## Calculated volume per atom and band gap for crystals that contain oxygen

We calculated volume per atom and band gap for 18 crystals that contain oxygen. The method was PBEsol, and the program was Quantum ESPRESSO. The calculations say nothing about whether each crystal can be made. Some are only known on paper.

| crystal | structure | volume per atom (Å³) | band gap (eV) |
|---|---|---|---|
| Zr3SiO8 | P-43m | 10.469 | 3.944 |
| LiNbO3 | Cmcm | 13.884 | 3.389 |
| Sc2O3 | R3m | 12.066 | 2.953 |
| MgNbVO6 | Cm | 11.590 | 2.552 |
| LiTa2AgO6 | R32 | 11.378 | 1.964 |
| TaNb3O10 | Cm | 13.753 | 1.614 |
| VAgO3 | R-3 | 11.605 | 1.331 |
| BaNiO3 | P6_3mc | 13.039 | 1.093 |
| Na3Cu5O4 | Cm | 13.632 | 0.880 |
| SrMnO3 | I4/mcm | 10.708 | 0.452 |
| HfTiNO | R3m | 10.529 | 0.000 |
| BaSrTa2O6 | Amm2 | 13.201 | 0.000 |
| WMoSO9 | P2/m | 12.977 | 0.000 |
| WO2 | rutile | 10.996 | 0.000 |
| CaMgCuO3 | Imm2 | 11.107 | 0.000 |
| SrMoO3 | cubic perovskite | 12.321 | 0.000 |
| MgCoPb2O4 | P4/mmm | 14.238 | 0.000 |
| HfSiO | P4/nmm | 12.737 | 0.000 |

Zr3SiO8 and HfTiNO have nearly the same volume per atom, 10.469 Å³ and 10.529 Å³. Their band gap differs clearly: 3.944 eV against 0.000 eV. In these data, the band gap does not follow the volume per atom in any clear way.